## Crystals that contain oxygen: calculated maximum atomic spin moments

This table covers 8 crystals that contain oxygen. The columns give maximum atomic spin moments, calculated with WC using FLEUR. Before these calculations, the structures had been relaxed with PBE. The mean atomic mass is not a result of the calculations. It follows from the formula.

| crystal | max. spin moment of an atom (μB) | mean atomic mass (u) |
|---|---|---|
| NiO (R-3m) | 1.36 | 37.3 |
| LiNiO2 (P4/mmm) | 0.00 | 24.4 |
| Ba2TaRuO6 (P4/mmm) | 0.72 | 65.3 |
| Gd2O3 (P-3m1) | 6.89 | 72.5 |
| NaNdZr2O6 (Fm-3m) | 3.16 | 44.6 |
| CoPb2TeO6 (Fm-3m) | 2.54 | 69.7 |
| LaFeO3 (cubic perovskite) | 2.51 | 48.6 |
| LaV2AgO6 (P4/mmm) | 0.68 | 44.5 |

Sorting by the mean atomic mass roughly sorts the crystals by the maximum atomic spin moment as well, in the same direction. Ba2TaRuO6 and NaNdZr2O6 go against the tendency. The mean atomic mass is higher for Ba2TaRuO6, at 65.3 u against 44.6 u. Its maximum atomic spin moment is still smaller, at 0.72 μB against 3.16 μB. Of all entries, Gd2O3 has the largest maximum atomic spin moment (6.89 μB). LiNiO2 has the smallest (0.00 μB).